The table below lists the density, volume per atom and band gap of 7 crystals that contain tin. All values were calculated with RPBE in SIESTA 5.4.2.

```
crystal	density (g/cm³)	volume per atom (Å³)	band gap (eV)
Si3Sn (Imm2)	3.444	24.46	0.206
GeSn3C2 (I-4m2)	5.860	21.39	0.000
SnO (rock salt)	6.386	17.51	0.000
SnSb7 (R-3)	6.277	32.11	0.000
GeSn (Pmma)	5.009	31.71	0.000
GeSn3O8 (P3)	3.300	23.34	1.812
GeSn6Pb9 (R3m)	6.542	42.04	0.000
```

The density spans a range from 3.300 g/cm³ for GeSn3O8 up to 6.542 g/cm³ for GeSn6Pb9. These are the lowest and highest values in the table. There is a tendency in the table: where the density is higher, the band gap is usually smaller. It is a tendency, not a strict law, so some crystals may not follow it.

Measured band gaps are usually larger than those calculated with RPBE.